The table below lists the density and mean nearest-neighbour distance of 11 crystals of space group Pn-3m, as calculated with PET-OMat-S in UPET 0.3.1. Unlike the other columns, the mean atomic mass comes from the formula of each crystal rather than from the calculations.

```
crystal	density (g/cm³)	mean nearest-neighbour distance (Å)	mean atomic mass (u)
Sn3As2	5.321	2.949	101
Zn3Sb2	5.545	2.776	88
Hg2S	6.186	2.663	144
Zn3As2	5.413	2.583	69
Al2NiCu5	7.336	2.510	54
Zn3P2	4.585	2.476	52
Bi2O3	8.871	2.419	93
Ag2S	5.106	2.356	83
Ag2O3	6.665	2.202	53
Cu2O3	5.621	2.033	35
Cu2O	6.049	1.855	48
```

Looking at the mean nearest-neighbour distance column, Sn3As2 stands at the top with 2.949 Å, whereas Cu2O, at 1.855 Å, has the smallest mean nearest-neighbour distance of the table. As a broad tendency, the crystals with a larger mean nearest-neighbour distance are also the ones with a higher mean atomic mass, though not in every case. The comparison between Zn3As2 and Bi2O3 departs from this pattern, since Zn3As2 has the larger mean nearest-neighbour distance, 2.583 Å against 2.419 Å, while its mean atomic mass is lower, 69 u against 93 u.